We calculated the maximum shift of a host atom and defect formation energy of 6 point defects in crystals that contain oxygen using MACE-MPA-0 as implemented in MACE, and the results are collected in the following table.

| crystal | crystal structure | defect | max. shift of a host atom (Å) | defect formation energy (eV) |
|---|---|---|---|---|
| Na2CdSiO4 | C222_1 | He interstitial, cell of 33 atoms | 0.3 | 0.259 |
| Ba2ZrTaO6 | Fm-3m | Ba vacancy, cell of 39 atoms | 0.1 | 0.406 |
| Ag5SnPbO6 | P312 | Pb interstitial, cell of 27 atoms | 1.5 | 1.262 |
| Zn4CdO5 | R3m | Zn vacancy (site 2 of 4), cell of 29 atoms | 0.3 | 4.988 |
| CsClO4 | F-43m | Cs vacancy, cell of 23 atoms | 0.0 | 5.689 |
| MgGaInO4 | R3m | Ga vacancy, cell of 27 atoms | 0.5 | 8.281 |

The maximum shift of a host atom ranges from 0.0 Å for the Cs vacancy in CsClO4 to 1.5 Å for the Pb interstitial in Ag5SnPbO6. No systematic connection between the maximum shift of a host atom and the defect formation energy is apparent in these data.

Energies of the neutral defects are given relative to the pure elements, with which the atoms are exchanged.